Films with (110) faces compared by work function and density of states near the Fermi level

We start from 9 films with (110) faces. For each of them the table gives the work function and density of states near the Fermi level, calculated at the PBEsol level with GPAW. We did not relax the structures again, since they had already been relaxed with r2SCAN.

```
crystal          crystal structure                    film  work function (eV)  DOS within 0.2 eV of the Fermi level (states/eV per atom)
ScH2(110)                 fluorite                   6.7 Å                 2.3                                                       0.28
Ti2Ta3C5(110)                    –  8 Å, Ti at the surface                 3.7                                                       0.35
Ag8Au(110)                  I4/mmm                  18.2 Å                 4.4                                                       0.26
TiNbGe4(110)                  F222                   4.3 Å                 4.5                                                       0.44
Al2Pt(110)            antifluorite                  10.4 Å                 4.6                                                       0.45
WAs(110)                    I4_1md                   5.9 Å                 4.6                                                       0.59
HfTiSi2Ge2(110)               F222                   6.4 Å                 4.6                                                       0.46
Ta3W2C5(110)                     –   8 Å, W at the surface                 4.8                                                       0.57
WSnTe4(110)                   Imma                   8.4 Å                 4.9                                                       0.54
```

Compare the density of states near the Fermi level with the work function: where one is higher, the other is usually larger too. WAs(110) and WSnTe4(110) go against this. The density of states near the Fermi level is higher for WAs(110) (0.59 states/eV per atom) than for WSnTe4(110) (0.54 states/eV per atom), whereas the work function of WAs(110), 4.6 eV, is smaller than that of WSnTe4(110), 4.9 eV. Of the crystals in the table, WAs(110) has the highest density of states near the Fermi level, 0.59 states/eV per atom, and Ag8Au(110) has the lowest, 0.26 states/eV per atom. Split the table into the 3 crystals that contain tungsten and the rest. The mean density of states near the Fermi level is 0.57 states/eV per atom in the first group and 0.37 states/eV per atom in the second.